For 7 films with (11-20) faces that contain tellurium, the surface energy, minimum direct gap and electron affinity given below were calculated with PBE using VASP 6.6.1.

| crystal | crystal structure | film | surface energy (J/m²) | minimum direct gap (eV) | electron affinity (eV) |
|---|---|---|---|---|---|
| Ga2SiTe(11-20) | P3m1 | 8.3 Å | 0.44 | 0.942 | 3.986 |
| NaBiTeSe(11-20) | R3m | 8.7 Å | 0.29 | 1.474 | 3.500 |
| ZnCdTeSe(11-20) | R3m | 15.3 Å | 0.25 | 1.133 | 4.285 |
| Pb5TeS4(11-20) | R-3m | 8.6 Å | 0.22 | 1.341 | 3.366 |
| Cd3TeSeS(11-20) | P3m1 | 4.4 Å | 0.18 | 1.981 | 3.736 |
| Zn2Hg2TeSe2S(11-20) | R3m | 4.3 Å | 0.07 | 1.672 | 3.935 |
| Hg5Te2Se2S(11-20) | R3m | 9.0 Å | 0.07 | 0.673 | 4.567 |

Of the crystals listed, 4 contain sulfur. Their mean surface energy is 0.14 J/m², compared with 0.33 J/m² for the others. In this table, the electron affinity and the surface energy show no clear relation.